## Calculated distance to the site's neighbours and change in volume per atom for point defects in crystals that contain indium

For 7 point defects in crystals that contain indium, distance to the site's neighbours and change in volume per atom as calculated with GFN1-xTB using tblite 0.8.0.

```
crystal     crystal structure                      defect  mean distance to neighbours (Å)  change in volume (%)
GaIn4As3P2                R3m                      25% Te                           2.8642                   3.4
In5AsP4                   R3m                    8.33% Sn                           2.7679                   2.4
AlInAsP                  P3m1   S-doped, cell of 36 atoms                           2.5444                   0.4
GaInP2                    R3m   S-doped, cell of 28 atoms                           2.5437                   1.1
Al4InAs2P3                R3m  Se-doped, cell of 30 atoms                           2.5208                   1.6
Al5In3P8                   Cm  Ge-doped, cell of 32 atoms                           2.4592                  -0.1
InMo6Se8                  R-3   B-doped, cell of 30 atoms                           2.2528                  -1.5
```

On the whole, the larger the change in volume per atom, the larger the distance to the site's neighbours. An exception is Se-doped Al4InAs2P3: its change in volume per atom is larger than that of S-doped AlInAsP (1.6 % against 0.4 %), yet its distance to the site's neighbours is smaller (2.5208 Å against 2.5444 Å).